## Calculated values for crystals that contain tin, Young's modulus, transverse speed of sound, mean nearest-neighbour distance and maximum zone-centre phonon frequency without LO shift

This memo covers 7 crystals that contain tin. Their Young's modulus, transverse speed of sound, mean nearest-neighbour distance and maximum zone-centre phonon frequency without LO shift come from PET-MAD-S 1.6 calculations run in UPET 0.3.1 and are given in the table that follows.

| crystal | structure | Young's modulus (GPa) | transverse speed of sound (km/s) | mean nearest-neighbour distance (Å) | max. phonon at Γ, no LO shift (cm⁻¹) |
|---|---|---|---|---|---|
| CuAu3Sn4 | P2/m | 61 | 1.44 | 2.74 | 190.9 |
| KSnBi | P6_3mc | 31 | 1.55 | 3.21 | 141.9 |
| KAgSnF6 | F-43m | 26 | 1.57 | 2.15 | 564.2 |
| Pd2GeSn | Pmn2_1 | 91 | 1.88 | 2.58 | 213.8 |
| Sn4Se5S3 | Cm | 61 | 2.17 | 2.64 | 303.9 |
| Si4SnC | Imm2 | 146 | 3.98 | 2.20 | 592.9 |
| Si2Ge3SnN8 | Pm | 209 | 4.07 | 1.80 | 1001.7 |

The largest mean nearest-neighbour distance in the table belongs to KSnBi, and the smallest mean nearest-neighbour distance belongs to Si2Ge3SnN8. Sorting by maximum zone-centre phonon frequency without LO shift and by mean nearest-neighbour distance gives broadly opposite orders, since crystals with a higher maximum zone-centre phonon frequency without LO shift tend to have a smaller mean nearest-neighbour distance. When Sn4Se5S3 and Pd2GeSn are compared, the tendency is reversed: Sn4Se5S3 has the higher maximum zone-centre phonon frequency without LO shift, 303.9 cm⁻¹ against 213.8 cm⁻¹, yet its mean nearest-neighbour distance is larger, 2.64 Å against 2.58 Å.